### Effective electron mass and minimum direct gap computed for crystals of space group Pm that contain oxygen

What follows are calculated effective electron mass and minimum direct gap for 9 crystals of space group Pm that contain oxygen. I did the calculations in VASP at the r2SCAN level. Before these calculations I had relaxed the crystal structures with PBEsol. I added the mean atomic mass for comparison, but it comes straight from the formula rather than from the calculations.

```
crystal    electron mass (mₑ)  mean atomic mass (u)  minimum direct gap (eV)
La2LuScO6                 0.7                    59                    4.020
La2LuAlO6                 0.6                    58                    3.969
ZrHf2SnO8                 0.6                    58                    3.671
Si2GeSnO8                 0.4                    31                    3.031
HfSi2SnO8                 0.5                    40                    3.027
Rb2TaNbO6                 0.6                    54                    2.899
CdGeH2O4                  0.3                    31                    2.104
KCuH2O2                   0.6                    23                    1.062
KInH2O2                   0.1                    31                    0.442
```

As far as I can see, minimum direct gap and mean atomic mass tend to rise together here. Si2GeSnO8 and Rb2TaNbO6 don't fit the trend. Although Si2GeSnO8 has the larger minimum direct gap (3.031 eV versus 2.899 eV), its mean atomic mass is lower: 31 u against 54 u.